## Crystals of space group P2/m that contain nitrogen: lattice parameter b and volume per atom

The calculations used PBEsol as implemented in Quantum ESPRESSO. They were carried out for 8 crystals of space group P2/m that contain nitrogen. The table gives the resulting lattice parameter b and volume per atom.

```
crystal      b (Å)  volume per atom (Å³)
YAl5N6      2.9829                  9.39
HfTi7N8     3.0034                  9.58
YGa5N6      3.0981                 10.28
ZrHfTiRuN4  3.1892                 10.51
Zr2TiN3     3.1532                 11.05
GaAlN2      3.1094                 11.71
YIn5N6      3.3299                 12.80
ZrHf2N2     3.2045                 13.79
```

No crystal in the table exceeds the lattice parameter b of YIn5N6, which is 3.3299 Å. None falls below that of YAl5N6, which is 2.9829 Å. Crystals with a larger volume per atom mostly have a larger lattice parameter b as well.

GaAlN2 and ZrHfTiRuN4 go against this tendency. GaAlN2 has the larger volume per atom, 11.71 Å³ against 10.51 Å³. Yet its lattice parameter b is smaller, 3.1094 Å against 3.1892 Å. In the series YAl5N6 2.9829 Å, YGa5N6 3.0981 Å, YIn5N6 3.3299 Å, one element moves down its group. The lattice parameter b rises at each step.